# Results for magnesium vacancies: maximum shift of a host atom and outward shift of the neighbours

For 11 magnesium vacancies, the maximum shift of a host atom and outward shift of the neighbours were calculated with PBEsol in VASP and are given below.

| crystal | crystal structure | defect | max. shift of a host atom (Å) | mean outward shift of neighbours (Å) |
|---|---|---|---|---|
| MgZnCd2O4 | Pm | Mg vacancy, cell of 31 atoms | 0.300 | 0.23 |
| MgZnCdO3 | Cmc2_1 | Mg vacancy, cell of 23 atoms | 0.355 | 0.18 |
| CaMgC2O6 | R-3 | Mg vacancy, cell of 39 atoms | 0.192 | 0.16 |
| MgF2 | P4_2/mnm | Mg vacancy, cell of 23 atoms | 0.196 | 0.16 |
| Mg3Cu2As2Te | P4/mmm | Mg vacancy (6-fold site), cell of 31 atoms | 0.142 | 0.01 |
| Mg2Sc | P6_3/mmc | Mg vacancy, cell of 23 atoms | 0.041 | −0.01 |
| Mg2Hg | Pnma | Mg vacancy (site 1 of 2), cell of 23 atoms | 0.223 | −0.04 |
| MgSiN2 | P3m1 | Mg vacancy, cell of 35 atoms | 0.144 | −0.05 |
| Mg14AgSb | P-6m2 | Mg vacancy (next to 2 Ag and 10 Mg), cell of 31 atoms | 0.330 | −0.08 |
| Mg2HgTe2Se | I-4m2 | Mg vacancy, +2.4% biaxial strain in the (001) plane, cell of 29 atoms | 0.384 | −0.15 |
| MgZn2Se3 | P3m1 | Mg vacancy, cell of 23 atoms | 0.212 | −0.19 |

In the table, the Mg vacancy in MgZn2Se3 has the smallest outward shift of the neighbours, −0.19 Å, and the Mg vacancy in MgZnCd2O4 the largest, 0.23 Å. In this set, knowing the outward shift of the neighbours gives no useful indication of the maximum shift of a host atom. Averaged over the 3 crystals that contain oxygen, the outward shift of the neighbours is 0.19 Å, against −0.04 Å for the rest.